This table holds the minimum direct gap, ionisation energy, electron affinity and surface energy for 17 films with (101) faces. None of it is measured: the numbers were computed with r2SCAN, using the unnamed plane-wave code.

\begin{tabular}{lrrrrrr}
\hline
crystal & crystal structure & film & minimum direct gap (eV) & ionisation energy (eV) & electron affinity (eV) & surface energy (J/m²) \\
\hline
SiO2(101) & P4\_12\_12 & 8.2 Å & 6.2 & 8.98 & 2.80 & 1.20 \\
MgTaNbO6(101) & P-42\_1m & 8.4 Å & 3.3 & 8.10 & 4.84 & 1.34 \\
TiO2(101) & I4\_1/amd & 10.5 Å & 3.4 & 7.82 & 4.89 & 0.65 \\
CaMoO4(101) & I4\_1/a & 4.7 Å & 4.8 & 7.52 & 2.70 & 0.54 \\
YVO4(101) & I4\_1/a & 4.6 Å & 4.0 & 7.21 & 3.36 & 0.80 \\
HfO2(101) & P4\_2/nmc & 11.7 Å & 4.9 & 7.05 & 2.26 & 1.34 \\
LaNbO4(101) & I4\_1/a & 4.9 Å & 4.9 & 7.04 & 2.14 & 0.92 \\
LaClO(101) & P4/nmm & 14.2 Å & 4.5 & 6.41 & 1.94 & 0.98 \\
SrAlGaSe4(101) & P4/nbm & 4.8 Å & 3.0 & 5.84 & 3.07 & 0.32 \\
ZrSO(101) & P4/nmm & 9.3 Å & 1.7 & 5.60 & 3.94 & 1.42 \\
Sr3Al2O6(101) & I4/mmm & 3.7 Å & 3.5 & 5.04 & 1.84 & 1.03 \\
Bi2TeO2(101) & I4/mmm & 3.8 Å & 1.6 & 4.68 & 3.59 & 0.38 \\
Ba3Lu2O6(101) & I4/mmm & 8.4 Å & 3.1 & 4.23 & 1.15 & 0.76 \\
Mg4SiGe(101) & P4/mmm & 3.6 Å & 1.1 & 3.62 & 2.54 & 0.70 \\
SrB2C2(101) & I4/mcm & 8.9 Å & 0.6 & 3.57 & 2.97 & 1.23 \\
LiCuS(101) & P4\_2/mmc & 9.5 Å & 1.2 & 3.51 & 2.34 & 0.33 \\
BaAlGeF(101) & P4/nmm & 7.7 Å & 0.1 & 2.18 & 2.03 & 0.70 \\
\hline
\end{tabular}

Crystals with a higher ionisation energy tend to have a larger minimum direct gap as well, though this is a tendency and not a strict rule. An exception to watch for is MgTaNbO6(101). Its ionisation energy of 8.10 eV is above the 7.04 eV of LaNbO4(101), and still its minimum direct gap (3.3 eV) is smaller than that of LaNbO4(101) (4.9 eV).

For the 12 entries that contain oxygen, the mean ionisation energy comes to 6.64 eV. For all other entries it is 3.74 eV. No crystal in the table has an ionisation energy above that of SiO2(101) (8.98 eV) or below that of BaAlGeF(101) (2.18 eV).